I calculated the product of resistivity and mean free path and Drude plasma energy of 6 crystals of two elements with optB88-vdW, using VASP 6.6.1, and the table lists the results. Before these calculations I relaxed the crystal structures with a different method, PBEsol. Unlike the other columns, the mean atomic mass comes from the formula and not from any calculation.

| crystal | structure | resistivity × mean free path (×10⁻¹⁶ Ω m²) | Drude plasma energy (eV) | mean atomic mass (u) |
|---|---|---|---|---|
| TiC | rock salt | 23.6 | 3.57 | 30 |
| NiW | CsCl type | 5.5 | 6.37 | 121 |
| ReW | CsCl type | 4.8 | 8.77 | 185 |
| WMo | CsCl type | 6.7 | 7.63 | 140 |
| CoCu | P4/mmm | 6.5 | 6.46 | 61 |
| NbW | CsCl type | 6.5 | 8.44 | 138 |

Where one crystal has a higher Drude plasma energy than another, its mean atomic mass is usually higher too. CoCu has a higher Drude plasma energy than NiW (6.46 eV against 6.37 eV), yet its mean atomic mass is lower: 61 u against 121 u. Of the crystals listed, ReW has the highest Drude plasma energy, 8.77 eV, and TiC the lowest, 3.57 eV.